Using the unnamed code and PBE, we calculated the maximum atomic spin moment, maximum shift of a host atom and density of states near the Fermi level for 17 point defects in crystals that contain iron, and the table shows the results.

```
crystal,crystal structure,defect,max. spin moment of an atom (μB),max. shift of a host atom (Å),DOS within 0.4 eV of the Fermi level (states/eV per atom)
TiFeB2,Pmn2_1,"B vacancy (9-fold site), cell of 31 atoms",1.33,0.062,0.590
FeGe,P6/mmm,"Ge interstitial, cell of 37 atoms",1.64,1.186,0.793
MnFe7N2,P4/mmm,"N vacancy, cell of 39 atoms",3.59,0.238,1.017
La2FeCoSi2,P-4m2,"Si-on-Fe antisite, cell of 24 atoms",0.07,0.123,0.677
FeCo,C2/m,"Fe vacancy (next to 4 Co and 4 Fe), cell of 23 atoms",2.76,0.066,0.821
MnFePd6,Fm-3m,"Pd-on-Mn antisite, cell of 32 atoms",3.92,0.019,0.953
FeCoB2,Pmn2_1,"Co-on-B antisite (site 2 of 2), cell of 32 atoms",1.55,0.159,0.717
FeCoNiPt,P4/mmm,"Pt-on-Fe antisite, cell of 32 atoms",2.96,0.077,0.889
FeCoNi,P3m1,"Ni-on-Fe antisite, cell of 27 atoms",2.56,0.017,1.185
ScFeGe,P-62m,"Ge vacancy (next to 3 Fe and 6 Sc), cell of 26 atoms",2.26,0.193,0.960
Fe2TeO6,P4_2/mnm,"F interstitial, cell of 37 atoms",3.77,0.696,0.335
MnFe2Co6Si3,I4/mmm,"Mn-on-Co antisite (next to 2 Fe, 2 Mn and 4 Si), cell of 24 atoms",2.94,0.013,0.563
FeRuBi2O6,R3,"Li interstitial, cell of 31 atoms",3.36,0.656,0.506
FeNi4,I4/m,"Fe-on-Ni antisite, cell of 30 atoms",2.80,0.053,1.112
Fe2WB3,Amm2,"W vacancy, cell of 35 atoms",1.74,0.120,0.594
HfFe2,cubic Laves,"Hf-on-Fe antisite, cell of 24 atoms",1.86,0.085,0.840
FeB,Pnma,"B interstitial, cell of 33 atoms",1.37,0.224,0.751
```

There is no clear trend linking density of states near the Fermi level and maximum atomic spin moment among these crystals. Of all the crystals here, the Pd-on-Mn antisite in MnFePd6 has the largest maximum atomic spin moment (3.92 μB) and the Si-on-Fe antisite in La2FeCoSi2 the smallest (0.07 μB).